The table lists gap between filled and empty levels and maximum atomic spin moment for 10 point defects in crystals that contain aluminium. I calculated every value with PBEsol+D3, running SIESTA. Relaxation of the structures was done earlier, with PBE.

```
crystal,crystal structure,defect,gap between filled and empty levels (eV),max. spin moment of an atom (μB)
Al2InN3,Cm,"In vacancy (site 1 of 2), cell of 35 atoms",0.059,0.66
AlGaIn2O6,R3,"Ga vacancy, cell of 39 atoms",0.000,0.33
AlGa4InN6,P3m1,"Ga vacancy (site 2 of 4), cell of 35 atoms",0.000,0.62
Al3GaO6,Cm,"Al vacancy (site 3 of 3), cell of 29 atoms",0.000,0.59
AlGa2InO6,R3,"Cd-doped, cell of 40 atoms",0.000,0.13
Ca4Al6SO12,I-43m,"Al vacancy, cell of 45 atoms",0.054,0.56
Al2GaInO6,R3,"In vacancy, cell of 39 atoms",0.000,0.51
AlInO3,R32,"F interstitial, cell of 41 atoms",1.197,0.67
CsAlO2,Fd-3m,"Sn-doped, cell of 32 atoms",0.315,0.33
Al3BiO6,R3,"Ge-doped, cell of 40 atoms",0.242,0.28
```

Between the gap between filled and empty levels and the maximum atomic spin moment there is no clear connection in these results. Averaged over the 5 crystals that contain gallium, the gap between filled and empty levels comes to 0.000 eV. For the rest it is 0.373 eV.